The table that follows gathers 7 crystals of two elements together with their minimum direct gap, minimum optical phonon frequency, maximum zone-centre phonon frequency without LO shift and mean nearest-neighbour distance. The values are not measured but calculated, with vdW-DF-cx as implemented in VASP 6.6.1.

```
crystal	minimum direct gap (eV)	min. optical phonon at Γ (cm⁻¹)	max. phonon at Γ, no LO shift (cm⁻¹)	mean nearest-neighbour distance (Å)
SiO2 (CdI2 type)	6.5	545.12	834.1	1.80
SiS2 (CdI2 type)	2.0	231.73	565.9	2.31
ZrS2 (CdI2 type)	1.5	159.11	325.0	2.56
SiSe2 (CdI2 type)	1.1	129.04	460.6	2.48
MgS (wurtzite)	3.4	84.48	337.4	2.45
SiSn (wurtzite)	0.2	41.73	343.9	2.61
WSe2 (P6_3/mmc)	1.6	24.14	304.0	2.54
```

Of the crystals in the table, SiO2 has the largest minimum direct gap, 6.5 eV, and SiSn the smallest, 0.2 eV. On the whole, crystals with a larger minimum direct gap have a smaller mean nearest-neighbour distance, although there are exceptions. A counterexample: ZrS2 (minimum direct gap 1.5 eV, mean nearest-neighbour distance 2.56 Å) and SiSe2 (minimum direct gap 1.1 eV, mean nearest-neighbour distance 2.48 Å). The minimum direct gap of ZrS2 is larger, yet its mean nearest-neighbour distance is larger.